## The formation energy and lattice parameter a of crystals of space group I-43m that contain phosphorus

The table below gives the formation energy and lattice parameter a of 8 crystals of space group I-43m that contain phosphorus, calculated with PBE in VASP. Unlike the other values, the mean atomic mass is fixed by the formula and was not calculated.

```json
[
  {"crystal": "La6Fe6P17", "formation energy (eV/atom)": -0.78, "a (Å)": 10.239, "mean atomic mass (u)": 58},
  {"crystal": "La6Ni6P17", "formation energy (eV/atom)": -0.95, "a (Å)": 10.187, "mean atomic mass (u)": 59},
  {"crystal": "V5Ag3P6", "formation energy (eV/atom)": 0.09, "a (Å)": 10.134, "mean atomic mass (u)": 55},
  {"crystal": "Pr6Ni6P17", "formation energy (eV/atom)": -0.89, "a (Å)": 10.132, "mean atomic mass (u)": 59},
  {"crystal": "Ni3Si3Pb2P6", "formation energy (eV/atom)": -0.08, "a (Å)": 9.952, "mean atomic mass (u)": 61},
  {"crystal": "Dy6Co6P17", "formation energy (eV/atom)": -0.80, "a (Å)": 9.916, "mean atomic mass (u)": 64},
  {"crystal": "Tm6Fe6P17", "formation energy (eV/atom)": -0.64, "a (Å)": 9.909, "mean atomic mass (u)": 65},
  {"crystal": "Ho6Ni6P17", "formation energy (eV/atom)": -0.83, "a (Å)": 9.906, "mean atomic mass (u)": 64}
]
```

Where the lattice parameter a is larger, the mean atomic mass is generally lower. One departure from the tendency involves La6Fe6P17 and V5Ag3P6. Although La6Fe6P17 has the larger lattice parameter a of the two, at 10.239 Å against 10.134 Å, its mean atomic mass of 58 u is higher than the 55 u of V5Ag3P6. At 10.239 Å, the lattice parameter a of La6Fe6P17 is the largest in the table. The lattice parameter a of Ho6Ni6P17, at 9.906 Å, is the smallest.